Volume per atom and density across crystals that contain gold

For 9 crystals that contain gold I calculated the volume per atom and density with TPSS, using VASP 6.6.1, and collected the results in the table below. Unlike the other columns, the mean atomic mass is simply worked out from the formula.

```
crystal,structure,volume per atom (Å³),mean atomic mass (u),density (g/cm³)
InAuTeSe,P4mm,24.761,129.6,8.691
LaAu2,Imma,23.619,177.6,12.487
AuSn2,I4/mmm,23.439,144.8,10.258
Sr2Au2SeSF2,P4mm,19.400,89.8,7.684
ScAuGe,P6_3mc,18.635,104.9,9.343
Au3W,Fm-3m,16.978,193.7,18.944
AuPt,R-3m,16.303,196.0,19.966
AuPd,Fd-3m,16.259,151.7,15.492
LiGaAuPt,F-43m,15.283,117.2,12.732
```

The largest volume per atom in the table belongs to InAuTeSe (24.761 Å³). The smallest belongs to LiGaAuPt (15.283 Å³). As a rough rule, crystals with a larger volume per atom here tend to have a lower density, though not in every case.

Compare LaAu2 with Sr2Au2SeSF2. Although LaAu2 has the larger volume per atom, 23.619 Å³ against 19.400 Å³, its density of 12.487 g/cm³ is higher than that of Sr2Au2SeSF2, 7.684 g/cm³. The atoms of LaAu2 take up more room than those of Sr2Au2SeSF2, yet LaAu2 is the denser of the two. The reason is that its atoms are heavier on average: 177.6 u against 89.8 u.

Whether every one of these crystals can be made is a separate question that these calculations do not answer. Some exist only on paper.